Calculated Poisson's ratio, Debye temperature and Young's modulus for a set of crystals that contain tantalum

The table below gives the Poisson's ratio, Debye temperature and Young's modulus of 9 crystals that contain tantalum, all calculated with SevenNet-l3i5 in SevenNet.

\begin{tabular}{lrrr}
\hline
crystal & Poisson's ratio & elastic Debye temperature (K) & Young's modulus (GPa) \\
\hline
TaNbN2 (P4/mmm) & 0.453 & 253.02 & 91.3 \\
Sc2TaNbRu4 (P4/nmm) & 0.382 & 300.79 & 139.4 \\
Ta2Nb2CrN5 (C2/m) & 0.373 & 371.05 & 170.5 \\
Ta3W3C2N (P3) & 0.358 & 312.53 & 209.4 \\
Sr2TaRuO6 (P4/mmm) & 0.322 & 445.99 & 184.3 \\
Cs2TaNbO6 (Pmm2) & 0.298 & 292.57 & 79.8 \\
TaNbC2 (P-6m2) & 0.296 & 532.24 & 361.9 \\
Ta3NbC4 (P2/c) & 0.286 & 525.70 & 407.9 \\
TaNbC2 (C2/m) & 0.278 & 569.00 & 414.1 \\
\hline
\end{tabular}

Crystals with a higher Young's modulus mostly have a higher Debye temperature as well, though not without exceptions. An exception is TaNbN2: its Young's modulus is higher than that of Cs2TaNbO6 (91.3 GPa against 79.8 GPa), yet its Debye temperature is lower (253.02 K against 292.57 K). The 4 crystals that contain carbon have a mean Young's modulus of 348.3 GPa. For the others the mean is 133.1 GPa.